**Films that contain nitrogen, band gap and ionisation energy from calculation**

The band gap and ionisation energy of 9 films that contain nitrogen were calculated with optB88-vdW in CP2K and are tabulated below. Before these calculations, the structures were relaxed with PBE.

```
crystal          crystal structure    film  band gap (eV)  ionisation energy (eV)
Si3N4(0001)                 P6_3/m   4.4 Å           1.21                     6.0
Ga2PN(11-20)                  P3m1   5.3 Å           0.88                     5.7
B2PN(11-20)                    R3m   5.8 Å           1.30                     5.6
AlGaB2N4(11-20)               P3m1   4.3 Å           1.50                     5.3
HfAlN2F(11-20)               P-6m2   6.6 Å           0.16                     4.6
Sc3InN4(11-20)                R-3m   8.1 Å           0.54                     4.1
Sc5InN6(010)                  C2/m  14.5 Å           0.56                     3.9
ScN(001)                 rock salt   9.0 Å           0.15                     3.8
Sc4AlInN6(010)                Pmmn  14.2 Å           0.53                     3.6
```

Sc4AlInN6(010) has the lowest ionisation energy (3.6 eV), and Si3N4(0001) the highest (6.0 eV). Crystals with a larger band gap generally have a higher ionisation energy. Although the band gap of AlGaB2N4(11-20) is larger than that of Si3N4(0001) (1.50 eV against 1.21 eV), its ionisation energy is lower (5.3 eV against 6.0 eV). The ionisation energy averages 3.8 eV among the 4 crystals that contain scandium and 5.4 eV among the rest.